**Crystals of three elements: density and mean nearest-neighbour distance**

Calculations with LDA in GPAW gave the density and mean nearest-neighbour distance of 14 crystals of three elements, which are listed here. The mean atomic mass is not a calculated result but follows from the formula.

```
crystal,structure,density (g/cm³),mean nearest-neighbour distance (Å),mean atomic mass (u)
In2BiSb,R3m,6.709,2.806,140.09
Ga3SbP2,P3m1,4.840,2.392,65.48
Al3NiCu2,P-3m1,6.131,2.476,44.46
Al3CoNi2,P-3m1,6.309,2.431,42.88
LaYSn6,Fm-3m,7.810,3.281,117.51
SnPb2Se3,P-3m1,7.952,2.981,128.34
LiZnN,half-Heusler,5.205,2.076,28.78
PtBiSe,P2_13,12.274,2.630,161.01
Al2BiP,R3m,4.869,2.451,73.48
YGaN2,I-42d,6.050,2.044,46.66
TaWC2,R-3m,15.575,2.174,97.20
GeSn2Se3,P-3m1,6.329,2.860,91.16
Ti2SnC,P6_3/mmc,6.641,2.305,56.61
TiAlRu2,Heusler,8.594,2.590,69.25
```

The largest mean nearest-neighbour distance in the table belongs to LaYSn6, at 3.281 Å. The smallest mean nearest-neighbour distance belongs to YGaN2, at 2.044 Å. Crystals with a higher mean atomic mass tend to have a larger mean nearest-neighbour distance. The tendency does not hold for TaWC2 and Al3NiCu2. The mean atomic mass of TaWC2 is higher, 97.20 u against 44.46 u, but its mean nearest-neighbour distance, 2.174 Å, is smaller than that of Al3NiCu2, 2.476 Å. Likewise, PtBiSe has a higher mean atomic mass than LaYSn6 (161.01 u and 117.51 u, respectively), while the mean nearest-neighbour distance of PtBiSe (2.630 Å) is smaller than that of LaYSn6 (3.281 Å).